We calculated the lattice parameter a, density, minimum optical phonon frequency and maximum zone-centre phonon frequency without LO shift of 8 crystals with the wurtzite structure with PBE, using VASP 6.6.1. The results are given in the table.

| crystal | a (Å) | density (g/cm³) | min. optical phonon at Γ (cm⁻¹) | max. phonon at Γ, no LO shift (cm⁻¹) |
|---|---|---|---|---|
| CuH | 2.8641 | 6.59 | 87.5 | 1133.43 |
| TaN | 3.1529 | 12.31 | 82.1 | 638.06 |
| SnC | 3.5914 | 6.61 | 97.6 | 613.87 |
| CuO | 3.1520 | 5.69 | 72.3 | 479.40 |
| CuF | 2.8612 | 5.67 | −59.0 | 420.88 |
| HgS | 4.2458 | 7.14 | 24.6 | 264.04 |
| AgCl | 4.3005 | 4.29 | 21.0 | 191.25 |
| PbSe | 5.2091 | 6.46 | 15.8 | 117.70 |

PbSe has the largest lattice parameter a, at 5.2091 Å, and CuF the smallest, at 2.8612 Å. Where the lattice parameter a is larger, the maximum zone-centre phonon frequency without LO shift is usually lower. For TaN and CuF the order is not as expected. TaN has a larger lattice parameter a (3.1529 Å against 2.8612 Å) and a higher maximum zone-centre phonon frequency without LO shift (638.06 cm⁻¹ against 420.88 cm⁻¹). The 3 crystals that contain copper have a mean lattice parameter a of 2.9591 Å. The others have a mean of 4.0999 Å. Although CuH and CuF have similar lattice parameters a, 2.8641 Å and 2.8612 Å, their maximum zone-centre phonon frequencies without LO shift of 1133.43 cm⁻¹ and 420.88 cm⁻¹ are clearly different.

PBE usually gives volumes slightly larger than measured, and so densities slightly too low. We report imaginary phonon frequencies as negative values. Their presence indicates that the structure does not remain stable in this form.